The values in the table below are the outward shift of the neighbours, maximum shift of a host atom and defect formation energy of 13 nitrogen vacancies, calculated with PET-OMat-S+D3(BJ) using UPET.

| crystal | crystal structure | defect | mean outward shift of neighbours (Å) | max. shift of a host atom (Å) | defect formation energy (eV) |
|---|---|---|---|---|---|
| SiGe5N8 | Pm | N vacancy (site 4 of 8), cell of 27 atoms | -0.08 | 0.1 | 2.6 |
| Si5GeN8 | Pm | N vacancy (site 5 of 8), cell of 27 atoms | -0.08 | 0.2 | 4.2 |
| ScAlN2 | P3m1 | N vacancy (site 7 of 8), cell of 47 atoms | -0.07 | 0.1 | 3.6 |
| Ge3N4 | P31c | N vacancy (site 2 of 4), cell of 27 atoms | -0.07 | 0.1 | 2.6 |
| ZnSiN2 | R3m | N vacancy (next to 3 Si and 1 Zn), cell of 27 atoms | -0.05 | 0.2 | 4.5 |
| Ge5SnN8 | Pm | N vacancy (site 4 of 8), cell of 27 atoms | -0.05 | 0.1 | 2.5 |
| GaN | zinc blende | N vacancy, cell of 31 atoms | -0.05 | 0.0 | 1.7 |
| Si9Ge3N16 | P1 | N vacancy (site 3 of 16), cell of 27 atoms | -0.03 | 0.1 | 5.4 |
| AlGa3In4N8 | P-4 | N vacancy (next to 1 Al, 2 Ga and 1 In), cell of 31 atoms | 0.00 | 0.3 | 2.7 |
| Sc3InN4 | Cmmm | N vacancy (next to 1 In and 5 Sc), cell of 31 atoms | 0.02 | 0.3 | 3.4 |
| MgTiAlInN4 | P3m1 | N vacancy (next to 1 Al, 1 In and 3 Mg), cell of 31 atoms | 0.02 | 0.5 | 2.0 |
| YScAlN3 | P3m1 | N vacancy (next to 3 Sc and 3 Y), cell of 23 atoms | 0.04 | 0.0 | 4.3 |
| Sc3Al2N5 | R-3m | N vacancy (site 1 of 3), cell of 39 atoms | 0.05 | 0.1 | 4.0 |

The defect formation energy and the outward shift of the neighbours do not seem to be connected in any obvious way here. Averaged over the 5 crystals that contain germanium, the outward shift of the neighbours is -0.06 Å, compared with -0.01 Å for the rest.